Minimum direct gap and effective hole mass of crystals that contain nitrogen

All values in the following table come from GLLB-SC calculations in GPAW and give the minimum direct gap and effective hole mass of 9 crystals that contain nitrogen. These calculations start from structures that had already been relaxed with r2SCAN. It should be kept in mind that some of these crystals exist only on paper, and calculations like these cannot show whether they can be made.

```
crystal,structure,minimum direct gap (eV),hole mass (mₑ)
AgCNO,R3m,3.882,1.36
Ga7BN8,Pm,3.591,0.57
MgCN2,R-3m,7.227,1.54
Sc2Al3BN6,Cm,5.081,1.84
GaBN2,P3m1,4.549,0.70
ZnGeN2,Pna2_1,3.057,0.49
GaAlN2,Pca2_1,4.751,0.69
AlGaIn2N4,Pm,1.572,0.43
GeSnN2,Ima2,2.078,0.60
```

Crystals with a larger minimum direct gap mostly have a larger effective hole mass as well, although the trend is not strict. GaAlN2 and AgCNO break the pattern: GaAlN2 has the larger minimum direct gap of the two (4.751 eV versus 3.882 eV), and still its effective hole mass (0.69 mₑ) is smaller than that of AgCNO (1.36 mₑ). The largest minimum direct gap in the table belongs to MgCN2 (7.227 eV), and the smallest to AlGaIn2N4 (1.572 eV).